The table lists the maximum zone-centre phonon frequency without LO shift, mean nearest-neighbour distance, formation energy and minimum optical phonon frequency of 6 crystals that contain titanium. We calculate all values with SevenNet-l3i5 in SevenNet 0.13.0.

```
crystal             max. phonon at Γ, no LO shift (cm⁻¹)  mean nearest-neighbour distance (Å)  formation energy (eV/atom)  min. optical phonon at Γ (cm⁻¹)
TiSiO4 (Pmn2_1)                                    856.5                                1.834                     -2.7769                           129.20
Ti2Ta4C3N3 (P-62m)                                 717.0                                2.227                     -0.7866                           118.70
TiSnN2 (R-3m)                                      508.5                                2.229                     -0.4556                          -228.75
HfTi2Pb3S9 (Cmmm)                                  459.4                                2.498                     -0.8766                          -107.01
TiPd4Ge (P-6m2)                                    219.8                                2.592                     -0.5549                            39.43
Ti3Mn3Sn2 (P-6m2)                                  240.6                                2.725                     -0.1662                            68.69
```

Of all entries, Ti3Mn3Sn2 shows the largest mean nearest-neighbour distance, at 2.725 Å, while TiSiO4 shows the smallest mean nearest-neighbour distance, at 1.834 Å. The mean nearest-neighbour distance and the maximum zone-centre phonon frequency without LO shift run in opposite directions: where the mean nearest-neighbour distance is larger, the maximum zone-centre phonon frequency without LO shift is usually lower. One exception is Ti3Mn3Sn2: its mean nearest-neighbour distance is larger than that of TiPd4Ge (2.725 Å against 2.592 Å), yet its maximum zone-centre phonon frequency without LO shift is higher (240.6 cm⁻¹ against 219.8 cm⁻¹).

We list imaginary phonon frequencies as negative numbers. Any negative entry therefore indicates that the structure is unstable in the form given.